**Selected point defects in crystals that contain calcium: calculated gap between filled and empty levels and outward shift of the neighbours**

The 13 point defects in crystals that contain calcium below are listed with their gap between filled and empty levels and outward shift of the neighbours, computed by PBE in Quantum ESPRESSO.

```
crystal	crystal structure	defect	gap between filled and empty levels (eV)	mean outward shift of neighbours (Å)
CaSO4	F-43m	O vacancy, cell of 23 atoms	4.209	-0.32
SrCaC2O6	Pmc2_1	O vacancy (site 1 of 4), cell of 39 atoms	3.142	-0.41
CaPbTe2	P4/mmm	Pb-on-Ca antisite, cell of 32 atoms	1.018	0.04
CaZrNb2O8	C2	O vacancy (site 3 of 4), cell of 23 atoms	0.577	-0.18
Ca2NF	R-3m	N vacancy, cell of 27 atoms	0.405	0.12
CaZnF4	I4_1/a	F vacancy, cell of 23 atoms	0.296	-0.30
CsCaF3	cubic perovskite	Ca-on-Cs antisite, cell of 35 atoms	0.246	0.00
CaSc2CO2	I4/mmm	Ca vacancy, cell of 29 atoms	0.000	0.29
Na2CaOF2	P4/mmm	Na vacancy, cell of 23 atoms	0.000	0.12
Ca2Ge	I4/mmm	Ca vacancy, +1.5% biaxial strain in the (001) plane, cell of 23 atoms	0.000	0.11
CaF2	I4/mmm	Ca vacancy, +1% biaxial strain in the (001) plane, cell of 23 atoms	0.000	0.19
Na3CaYSe4	P-43m	Y vacancy, cell of 35 atoms	0.000	0.69
BaCa2PbO	P4/mmm	Pb vacancy, cell of 29 atoms	0.000	0.01
```

Crystals with a larger gap between filled and empty levels tend to have a smaller outward shift of the neighbours. An exception is the N vacancy in Ca2NF: its gap between filled and empty levels is larger than that of the Pb vacancy in BaCa2PbO (0.405 eV against 0.000 eV), yet its outward shift of the neighbours is larger (0.12 Å against 0.01 Å). The tendency also fails for the Pb-on-Ca antisite in CaPbTe2 relative to the F vacancy in CaZnF4. With a larger gap between filled and empty levels (1.018 eV against 0.296 eV), the Pb-on-Ca antisite in CaPbTe2 has an outward shift of the neighbours of 0.04 Å, which is larger than the -0.30 Å of the F vacancy in CaZnF4.